### A table of density of states near the Fermi level and substitution energy for point defects in crystals that contain gallium

This table summarizes density of states near the Fermi level and substitution energy of 7 point defects in crystals that contain gallium, as computed at the PBEsol level with Quantum ESPRESSO 7.5.

| crystal | crystal structure | defect | DOS within 0.4 eV of the Fermi level (states/eV per atom) | substitution energy (eV) |
|---|---|---|---|---|
| GaCuSn2O6 | R3 | Hg-doped, cell of 40 atoms | 0.545 | 3.4 |
| HfGaNi | P-62m | Li-doped, cell of 27 atoms | 0.492 | 1.7 |
| AlGa2AsN2 | P3m1 | C-doped, cell of 24 atoms | 0.108 | 1.0 |
| Ga3PN2 | P3m1 | Si-doped, cell of 36 atoms | 0.112 | -0.2 |
| Ga4SiPb | R3m | Mg-doped, cell of 24 atoms | 0.408 | -0.3 |
| GaW3 | Pm-3n | Al-doped, cell of 32 atoms | 0.382 | -0.4 |
| AlGa3PN3 | P3m1 | O-doped, cell of 32 atoms | 0.101 | -0.9 |

Crystals with a higher substitution energy tend to have a higher density of states near the Fermi level as well. An exception is C-doped AlGa2AsN2, whose substitution energy of 1.0 eV exceeds that of Mg-doped Ga4SiPb (-0.3 eV), yet whose density of states near the Fermi level (0.108 states/eV per atom) is lower than that of Mg-doped Ga4SiPb (0.408 states/eV per atom). Across the set, substitution energy spans -0.9 eV (O-doped AlGa3PN3) to 3.4 eV (Hg-doped GaCuSn2O6). Defect energies are for neutral defects, with atoms exchanged with the pure elements.